### Crystals of two elements: densities

This table holds calculated densities of 15 crystals of two elements. Method: PBEsol+D4, program: GPAW 26.7.0. Unlike the other columns, mean atomic mass needs no calculation beyond the formula.

```
crystal     structure  density (g/cm³)  mean atomic mass (u)
Na2S     antifluorite              1.9                    26
ScS         rock salt              3.8                    39
Al3Cu      Cu3Au type              4.1                    36
NbC         rock salt              8.0                    52
SnTe        rock salt              6.8                   123
FeO         rock salt              6.1                    36
TiSi             Cmmm              4.5                    38
PbTe        rock salt              8.6                   167
Ti3Pt           Pm-3n              9.2                    85
YCu         CsCl type              6.4                    76
TiO             Pm-3m              4.9                    32
CoO         rock salt              6.9                    37
SnSe2       CdI2 type              6.2                    92
SiO2           rutile              4.2                    20
WB2            P6/mmm             13.3                    68
```

A higher density is mostly found in crystals whose mean atomic mass is higher. Compare ScS and TiO: the mean atomic mass is higher for ScS (39 u, against 32 u), but the density is lower (3.8 g/cm³, against 4.9 g/cm³).

More room per atom explains why ScS is less dense than TiO even with heavier atoms: the volume per atom is 16.70 Å³ for ScS and 10.91 Å³ for TiO. WB2 has the highest density in the table, 13.3 g/cm³, and Na2S the lowest, 1.9 g/cm³.